This table covers 15 crystals of space group Cmcm. Its columns give the band gaps, computed with rev-vdW-DF2 using Quantum ESPRESSO. The mean atomic mass needs no calculation of this kind. You can read it off the formula. These numbers do not show which crystals can actually be made. A few of them exist only on paper.

```
crystal,mean atomic mass (u),band gap (eV)
InB2P3,38.23,0.000
AlB2Sb3,68.98,0.000
TiSe5,73.79,0.000
Ti2TeSeC,62.86,0.000
ScB2P3,26.58,0.000
YGaBN3,35.24,0.621
GaInBN3,39.56,0.685
O,16.00,1.073
Sn2O3,57.08,1.542
AgBiTeCl2,103.07,1.575
AlGa2N3,34.74,1.758
Sn3SO6,48.42,2.450
Pb3SO6,74.97,2.626
Ge3SO6,34.59,2.804
KI,83.00,3.454
```

Put the mean atomic mass next to the band gap. No clear pattern shows up in this set.